## The effective hole mass and band gap of crystals of two elements, as calculated

For 8 crystals of two elements, I calculated the effective hole mass and band gap with LDA in Elk, and the results are in the table below. Before these calculations, I relaxed the structures with r2SCAN. Keep in mind that the mean atomic mass comes from the formula, not from the calculations. With LDA, the calculated band gaps usually come out smaller than the measured values.

| crystal | mean atomic mass (u) | hole mass (mₑ) | band gap (eV) |
|---|---|---|---|
| SiC (wurtzite) | 20 | 0.74 | 2.2 |
| MgS (rock salt) | 28 | 0.48 | 2.6 |
| Na3Sb (Fm-3m) | 48 | 0.12 | 0.4 |
| CdF2 (fluorite) | 50 | 2.73 | 2.8 |
| NaBr (rock salt) | 51 | 0.93 | 3.8 |
| SnC (zinc blende) | 65 | 0.17 | 0.8 |
| InF (rock salt) | 67 | 0.23 | 0.8 |
| CsH (rock salt) | 67 | 0.64 | 2.0 |

There is a tendency for a larger effective hole mass to come with a larger band gap. Against this, SiC has a larger effective hole mass than MgS (0.74 mₑ against 0.48 mₑ), while its band gap is smaller: 2.2 eV against 2.6 eV. In terms of effective hole mass, the range runs from 0.12 mₑ for Na3Sb up to 2.73 mₑ for CdF2.